Each row of the table is one of 16 crystals of space group P-6m2 that contain chlorine. The columns hold lattice parameter a and density of states near the Fermi level. These were obtained from calculations with PBE+D3(BJ) in VASP.

| crystal | a (Å) | DOS within 0.2 eV of the Fermi level (states/eV per atom) |
|---|---|---|
| ReMoP2Cl2 | 2.9826 | 0.86 |
| VInP2Cl2 | 3.6207 | 0.75 |
| YNbAs2Cl2 | 3.2007 | 0.74 |
| CrWAs2Cl2 | 2.9750 | 0.73 |
| TaMoP2Cl2 | 3.0844 | 0.66 |
| TaMoAs2Cl2 | 3.0854 | 0.62 |
| VWAs2Cl2 | 2.9696 | 0.61 |
| TaSbP2Cl2 | 3.6833 | 0.60 |
| SbAsP2Cl2 | 3.8265 | 0.55 |
| LiNbNCl | 3.0557 | 0.55 |
| TaWAs2Cl2 | 3.0199 | 0.54 |
| BiSbAs2Cl2 | 3.3647 | 0.53 |
| TaSbAs2Cl2 | 3.2769 | 0.51 |
| TaBiAs2Cl2 | 3.1407 | 0.51 |
| RuWAs2Cl2 | 3.0412 | 0.48 |
| TaFeP2Cl2 | 3.0606 | 0.44 |

In this table, the lattice parameter a and the density of states near the Fermi level show no clear relation. Compare ReMoP2Cl2 with VWAs2Cl2. Their lattice parameter a values, 2.9826 Å and 2.9696 Å, are nearly the same. Their density of states near the Fermi level values, 0.86 states/eV per atom and 0.61 states/eV per atom, are clearly different. The lattice parameter a ranges from 2.9696 Å for VWAs2Cl2 to 3.8265 Å for SbAsP2Cl2.